The table below gives the formation energy and Young's modulus for 18 crystals of space group Pm. All numbers come from PET-OMat-S calculations run in UPET.

| crystal | formation energy (eV/atom) | Young's modulus (GPa) |
|---|---|---|
| LiCuBrCl | -1.1304 | 25.59 |
| Cd5Te3SeS | -0.5027 | 37.62 |
| Cd3HgSe2S2 | -0.5034 | 41.78 |
| Al4SeS3 | -0.7798 | 44.62 |
| AlIn3Sb3As | -0.1299 | 55.08 |
| Pb8TeSe3S4 | -0.5297 | 59.68 |
| Ti2CoCu | -0.2151 | 69.48 |
| Ti2PtIrSi4 | -0.5112 | 84.02 |
| FeMoBiP | 0.0550 | 99.93 |
| GeSn3C2 | 0.6958 | 115.64 |
| Hf2TiNiSi4 | -0.5309 | 116.89 |
| CoNi2PdGe4 | -0.2992 | 143.59 |
| VPdSiGe | -0.3194 | 161.25 |
| Co2PdRuGe4 | -0.2414 | 163.21 |
| PdIrSiGe | -0.5062 | 181.49 |
| Zr4Pd3PtSi3Ge | -1.0136 | 207.55 |
| AlGa4In3N8 | -0.3762 | 208.53 |
| Sc2TaNbRu4Si4 | -0.7621 | 212.00 |

The formation energy ranges from -1.1304 eV/atom for LiCuBrCl to 0.6958 eV/atom for GeSn3C2. The formation energy does not show a clear connection to the Young's modulus here. Ti2PtIrSi4 has a formation energy of -0.5112 eV/atom, and PdIrSiGe has -0.5062 eV/atom. These are nearly the same. Their values of Young's modulus, 84.02 GPa and 181.49 GPa, are clearly different.